Effective hole mass, effective electron mass, mean nearest-neighbour distance and minimum direct gap calculated for crystals of space group Pm

Using VASP 6.6.1, the effective hole mass, effective electron mass, mean nearest-neighbour distance and minimum direct gap were calculated at the PBEsol level for 11 crystals of space group Pm, and the values are summarised in the following table.

| crystal | hole mass (mₑ) | electron mass (mₑ) | mean nearest-neighbour distance (Å) | minimum direct gap (eV) |
|---|---|---|---|---|
| ZnCd2HgTe4 | 0.092 | 0.035 | 2.725 | 0.316 |
| Ga5In3N8 | 0.263 | 0.095 | 1.980 | 0.761 |
| Mg3CdHgSe4S | 0.262 | 0.101 | 2.549 | 0.639 |
| Mg2Zn3Cd3O8 | 0.384 | 0.131 | 2.010 | 0.500 |
| MgZn5Se3S3 | 0.351 | 0.143 | 2.368 | 1.517 |
| Zn3CdSn2O8 | 1.355 | 0.151 | 1.998 | 0.685 |
| Al2GaInSe6 | 0.726 | 0.195 | 2.399 | 0.764 |
| MgZn2GaInO6 | 0.857 | 0.196 | 1.966 | 0.890 |
| ScAl3Ga4N8 | 0.736 | 0.247 | 1.922 | 2.721 |
| Si2Ge3SnN8 | 1.422 | 0.307 | 1.798 | 2.150 |
| CsLiH2O2 | 1.447 | 0.505 | 1.448 | 3.008 |

Values of the mean nearest-neighbour distance range from 1.448 Å for CsLiH2O2 to 2.725 Å for ZnCd2HgTe4. In general, the mean nearest-neighbour distance tends to be smaller where the effective hole mass is larger. The comparison of Al2GaInSe6 with Ga5In3N8 runs counter to this trend. Although Al2GaInSe6 has the larger effective hole mass of the two (0.726 mₑ against 0.263 mₑ), its mean nearest-neighbour distance is larger (2.399 Å against 1.980 Å). A further exception is Zn3CdSn2O8: its effective hole mass of 1.355 mₑ is larger than that of ScAl3Ga4N8 (0.736 mₑ), yet its mean nearest-neighbour distance, 1.998 Å, is larger than the 1.922 Å found for ScAl3Ga4N8. The effective hole mass of Ga5In3N8 (0.263 mₑ) is close to that of Mg3CdHgSe4S (0.262 mₑ), whereas their mean nearest-neighbour distances differ appreciably (1.980 Å and 2.549 Å).